The elastic constant C12 and Poisson's ratio of 17 crystals that contain nickel were calculated with MACE-MPA-0 by means of MACE 0.3.16. The values are reported in the table below.

```
crystal	C12 (GPa)	Poisson's ratio
GdNi3B (Pm-3m)	77.83	0.42
Al2NiW (Heusler)	169.80	0.40
Ni3RuSi8 (R-3m)	131.96	0.40
Al3Ni2Cu (P4mm)	145.76	0.39
InNiSn2 (P-6m2)	50.02	0.36
LiNi2Sn (Heusler)	105.15	0.36
AlInNi2 (P4/mmm)	66.61	0.35
Ni3Ag2 (R-3m)	112.60	0.35
Ti2NiPtGe2 (R3m)	111.66	0.33
ZnNi3C (Pm-3m)	109.73	0.33
V4GaNi4Si3 (P-43m)	120.69	0.33
In2Ni3Pd (P-6m2)	85.84	0.32
FeNi2Pd (I4/mmm)	151.43	0.31
Mn2In8NiCu (P422)	46.73	0.31
FeNiPd2 (P4/mmm)	137.80	0.30
CoNi6Cu (P4/mmm)	154.91	0.29
RbNiP3O9 (R3)	33.13	0.19
```

At one end of the range lies GdNi3B, with a Poisson's ratio of 0.42, and at the other end lies RbNiP3O9, with a Poisson's ratio of 0.19. When the entries are compared, no systematic connection is found between the elastic constant C12 and the Poisson's ratio. Averaged over the 3 crystals that contain aluminium, the Poisson's ratio amounts to 0.38. For the rest of the table the corresponding mean is 0.33.